**Table of maximum gap near the Fermi level and defect formation energy for scandium vacancies**

The values in the following table are maximum gap near the Fermi level and defect formation energy for 9 scandium vacancies, all computed with PBEsol in Quantum ESPRESSO.

```
crystal    crystal structure                                      defect  max. gap near the Fermi level (eV)  defect formation energy (eV)
Sc2O3                   Ia-3  Sc vacancy (site 1 of 2), cell of 39 atoms                                 3.9                         14.00
ScGa2InO6                 R3                Sc vacancy, cell of 39 atoms                                 2.3                         13.02
Sc3In2N5                R-3m  Sc vacancy (site 2 of 2), cell of 29 atoms                                 1.8                          9.44
ScAlIn2O6              P-6m2                Sc vacancy, cell of 39 atoms                                 1.7                         13.54
MgSc2S4               spinel                Sc vacancy, cell of 27 atoms                                 1.6                          7.86
Sc2GaN3                 P3m1  Sc vacancy (site 2 of 4), cell of 35 atoms                                 1.5                         10.65
Sc5GaN6                 C2/m  Sc vacancy (site 3 of 3), cell of 35 atoms                                 0.8                          9.26
ScAlN2                    Cm  Sc vacancy (site 3 of 3), cell of 35 atoms                                 0.7                          8.79
ScNiSb          half-Heusler                Sc vacancy, cell of 23 atoms                                 0.3                          3.98
```

In most pairs of crystals, the one with the larger maximum gap near the Fermi level also has the higher defect formation energy. For the Sc vacancy in MgSc2S4 and the Sc vacancy in Sc5GaN6 the order is different: the Sc vacancy in MgSc2S4 has the larger maximum gap near the Fermi level (1.6 eV versus 0.8 eV), while its defect formation energy (7.86 eV) is lower than that of the Sc vacancy in Sc5GaN6 (9.26 eV). The highest defect formation energy in the table belongs to the Sc vacancy in Sc2O3 (14.00 eV), the lowest to the Sc vacancy in ScNiSb (3.98 eV). For the defect energies, the defects are neutral and the pure elements serve as the source and sink of atoms.